## Calculated electron affinity and band gap of films with (11-20) faces

Given below are electron affinity and band gap of 11 films with (11-20) faces, as calculated with PBE+D3 using SIESTA 5.4.2. The geometries used here come from an earlier relaxation with PBEsol.

<table>
<tr><th>crystal</th><th>crystal structure</th><th>film</th><th>electron affinity (eV)</th><th>band gap (eV)</th></tr>
<tr><td>AlInO3(11-20)</td><td>R3c</td><td>7.7 Å</td><td>4.723</td><td>1.833</td></tr>
<tr><td>ZnGeN2(11-20)</td><td>R3m</td><td>6.4 Å</td><td>4.659</td><td>0.851</td></tr>
<tr><td>AlInCdO4(11-20)</td><td>R3m</td><td>5.0 Å</td><td>4.557</td><td>0.993</td></tr>
<tr><td>AlGa2AsP2(11-20)</td><td>P3m1</td><td>7.8 Å</td><td>4.073</td><td>1.191</td></tr>
<tr><td>MgGeN2(11-20)</td><td>P3m1</td><td>6.4 Å</td><td>3.805</td><td>1.069</td></tr>
<tr><td>ZnCdNCl(11-20)</td><td>R3m</td><td>6.9 Å</td><td>3.517</td><td>1.212</td></tr>
<tr><td>AlGaInSb3(11-20)</td><td>P3m1</td><td>4.4 Å</td><td>3.511</td><td>1.257</td></tr>
<tr><td>In5BiSb4(11-20)</td><td>R3m</td><td>4.6 Å</td><td>3.440</td><td>1.115</td></tr>
<tr><td>MgCdTeS(11-20)</td><td>P3m1</td><td>6.5 Å</td><td>3.369</td><td>2.265</td></tr>
<tr><td>Zn5Se2S3(11-20)</td><td>R3m</td><td>7.7 Å</td><td>3.267</td><td>2.807</td></tr>
<tr><td>SrClF(11-20)</td><td>P6_3/mmc</td><td>8.2 Å</td><td>0.740</td><td>5.630</td></tr>
</table>

Where the band gap is larger, the electron affinity is usually smaller. The trend is not followed by AlInO3(11-20) and MgGeN2(11-20). The band gap of AlInO3(11-20) is larger (1.833 eV, against 1.069 eV for MgGeN2(11-20)), while the electron affinity of AlInO3(11-20), at 4.723 eV, is larger than the 3.805 eV of MgGeN2(11-20). The electron affinity ranges from 0.740 eV for SrClF(11-20) to 4.723 eV for AlInO3(11-20).